The table below lists the formation energy, mean nearest-neighbour distance and density of 12 crystals that contain cadmium, as calculated with SevenNet-l3i5+D3(BJ) in SevenNet 0.13.0. Note the difference in kind: the mean atomic mass comes from the formula, not from the calculations.

| crystal | formation energy (eV/atom) | mean atomic mass (u) | mean nearest-neighbour distance (Å) | density (g/cm³) |
|---|---|---|---|---|
| ZnCdGe2O6 (R3) | -1.47 | 42 | 1.9407 | 6.78 |
| Cd4SiSnO8 (P2/m) | -1.54 | 52 | 2.0495 | 7.12 |
| In2Cd3SnO8 (Cm) | -1.35 | 58 | 2.1207 | 6.63 |
| MgZnCdO3 (P2_1/m) | -1.71 | 42 | 2.1444 | 6.38 |
| LiCd5O3F5 (R3m) | -1.77 | 51 | 2.1547 | 5.51 |
| Be3Cd3Se5S (P3m1) | -0.59 | 66 | 2.3262 | 5.03 |
| Zn4CdS5 (R3m) | -0.82 | 53 | 2.3455 | 4.32 |
| Al2Cd2Se5 (P-3m1) | -0.65 | 75 | 2.5015 | 5.11 |
| Cd2Br3Cl (Fmm2) | -1.03 | 83 | 2.5728 | 4.27 |
| CdHgTeSe (R3m) | -0.27 | 130 | 2.7008 | 6.74 |
| MgCdTe2 (I-42d) | -0.59 | 98 | 2.7845 | 4.81 |
| Cd3HgTe4 (P-43m) | -0.30 | 131 | 2.8272 | 6.24 |

On the whole, the formation energy is higher where the mean atomic mass is higher, though the tendency is not without exceptions. An exception is Cd2Br3Cl: its mean atomic mass is higher than that of Be3Cd3Se5S (83 u against 66 u), yet its formation energy is lower (-1.03 eV/atom against -0.59 eV/atom). Of all the crystals listed, CdHgTeSe has the highest formation energy (-0.27 eV/atom) and LiCd5O3F5 the lowest (-1.77 eV/atom).